## Minimum direct gap, formation energy and effective electron mass of crystals of space group P2

Below are 6 crystals of space group P2. Their minimum direct gap, formation energy and effective electron mass were calculated with PBE+D3(BJ). The program was VASP. Note the difference between the columns. The mean atomic mass follows from the formula, not from the calculations.

```
crystal	mean atomic mass (u)	minimum direct gap (eV)	formation energy (eV/atom)	electron mass (mₑ)
HfSnF8	44.9	4.1	-3.00	0.8
ScTaCl8	51.0	2.1	-1.71	2.7
TaBiCl8	67.4	2.3	-1.28	2.4
TaSbCl8	58.6	2.0	-1.24	2.3
TaAsCl8	53.9	2.3	-1.18	2.0
HfSnI8	131.2	0.6	-0.93	1.1
```

The minimum direct gap and the mean atomic mass tend to move in opposite directions. There may be exceptions. Compare TaBiCl8 with ScTaCl8. TaBiCl8 has a minimum direct gap of 2.3 eV, ScTaCl8 one of 2.1 eV. Still, TaBiCl8 has a higher mean atomic mass, with 67.4 u against 51.0 u.